We calculated the mean nearest-neighbour distance and surface energy of 6 films with (001) faces. The method was PET-OMAD-S, and the program was UPET. The results fill the table below.

| crystal | crystal structure | film | mean nearest-neighbour distance (Å) | surface energy (J/m²) |
|---|---|---|---|---|
| PbSe(001) | rock salt | 9.4 Å | 2.9652 | 0.3 |
| CuAsS(001) | Pnma | 10.9 Å | 2.2147 | 1.0 |
| ZrC(001) | rock salt | 9.4 Å | 2.2653 | 1.8 |
| TiCu(001) | P4/nmm | 17.5 Å | 2.5574 | 2.6 |
| NbV2Si6(001) | C222 | 6.4 Å | 2.4928 | 2.2 |
| In3Ru(001) | P4_2/mnm | 3.6 Å | 2.6724 | 1.4 |

Does the mean nearest-neighbour distance follow the surface energy here? Not in any clear way. At the top for surface energy stands TiCu(001), with 2.6 J/m². At the bottom stands PbSe(001), with 0.3 J/m².